Results for crystals of space group P2_13: density, shear modulus and minimum optical phonon frequency

For 7 crystals of space group P2_13, the density, shear modulus and minimum optical phonon frequency were calculated with PET-OMat-S, using UPET. The results are given in the table below.

| crystal | density (g/cm³) | shear modulus (GPa) | min. optical phonon at Γ (cm⁻¹) |
|---|---|---|---|
| BaPtBi | 9.03 | 10 | 28.1 |
| AuSnSb | 9.43 | 16 | 36.8 |
| OsSi | 13.16 | 67 | 120.7 |
| CoGe | 8.74 | 71 | 128.3 |
| RuSi | 8.09 | 87 | 130.4 |
| CoSi | 6.65 | 116 | 180.2 |
| FeSi | 6.34 | 138 | 208.4 |

- The shear modulus ranges from 10 GPa for BaPtBi to 138 GPa for FeSi.
- Ranking the crystals by minimum optical phonon frequency and by shear modulus gives the same sequence, with no exception.
- Among the crystals listed, 4 contain silicon. Their mean shear modulus is 102 GPa, compared with 32 GPa for the rest.